**Films with (001) faces: work function, maximum atomic spin moment and density of states near the Fermi level**

For 7 films with (001) faces, work function, maximum atomic spin moment and density of states near the Fermi level were calculated with revPBE using GPAW. The results are listed below. Geometries come from an earlier relaxation with PBEsol.

```
crystal        crystal structure                     film  work function (eV)  max. spin moment of an atom (μB)  DOS within 0.2 eV of the Fermi level (states/eV per atom)
Fe3NiB4(001)                   –   8 Å, Ni at the surface                4.87                             1.775                                                       0.65
Fe3CoB4(001)                   –   8 Å, Co at the surface                4.82                             1.798                                                       0.68
FeB(001)                       –   8 Å, Fe at the surface                4.61                             1.877                                                       0.63
VO2(001)                P4_2/mnm                    7.0 Å                4.54                             0.928                                                       0.44
MnFe3B4(001)                   –   8 Å, Mn at the surface                4.47                             2.608                                                       0.60
Fe2As(001)                P4/nmm                   11.6 Å                3.75                             2.476                                                       0.88
Cd3Fe2O5(001)                  –  12 Å, Fe at the surface                3.46                             3.544                                                       0.84
```

Maximum atomic spin moment generally runs against work function: crystals whose work function is larger mostly have a smaller maximum atomic spin moment. The tendency does not hold for Fe3CoB4(001) and VO2(001). With work function values of 4.82 eV and 4.54 eV, the maximum atomic spin moment of Fe3CoB4(001) is larger: 1.798 μB against 0.928 μB. Of all entries, Cd3Fe2O5(001) shows the largest maximum atomic spin moment and VO2(001) the smallest: 3.544 μB against 0.928 μB.